Germanium vacancies in crystals that contain germanium: maximum shift of a host atom and outward shift of the neighbours

For 12 germanium vacancies in crystals that contain germanium, the table gives the maximum shift of a host atom and outward shift of the neighbours as calculated with PBEsol in GPAW 26.7.0.

```
crystal	crystal structure	defect	max. shift of a host atom (Å)	mean outward shift of neighbours (Å)
Ge5Sn3	R3m	Ge vacancy (site 4 of 5), cell of 31 atoms	1.903	-0.51
Ge7Sn5	C2	Ge vacancy (site 1 of 4), cell of 23 atoms	1.039	-0.11
Si2Ge	Imm2	Ge vacancy, cell of 29 atoms	0.584	-0.38
SiGe3	Cm	Ge vacancy (site 9 of 9), cell of 35 atoms	0.502	-0.28
Si5Ge3	P3m1	Ge vacancy (site 3 of 3), cell of 31 atoms	0.424	-0.14
SiGe	Imm2	Ge vacancy (next to 3 Ge and 1 Si), cell of 31 atoms	0.396	-0.25
Si3Ge5	Cm	Ge vacancy (site 1 of 5), cell of 31 atoms	0.347	-0.26
Ge4TeSe3	R3m	Ge vacancy (3-fold site), cell of 31 atoms	0.156	0.10
Ti4Si3Ge	Fmmm	Ge vacancy, cell of 31 atoms	0.106	-0.05
CaBe2Ge2	P4/nmm	Ge vacancy (5-fold site), cell of 29 atoms	0.091	0.09
FeCo2Ge	Heusler	Ge vacancy, cell of 31 atoms	0.045	-0.04
Nb3Ge	Pm-3n	Ge vacancy, cell of 31 atoms	0.021	0.02
```

On the whole, the crystals with the larger outward shift of the neighbours have the smaller maximum shift of a host atom. The tendency fails for the Ge vacancy in Ge7Sn5 against the Ge vacancy in Si3Ge5: the outward shift of the neighbours of the Ge vacancy in Ge7Sn5 is larger (-0.11 Å versus -0.26 Å), and still its maximum shift of a host atom is larger (1.039 Å versus 0.347 Å). The Ge vacancy in Ge5Sn3 has the largest maximum shift of a host atom in the table, 1.903 Å, and the Ge vacancy in Nb3Ge has the smallest maximum shift of a host atom, 0.021 Å.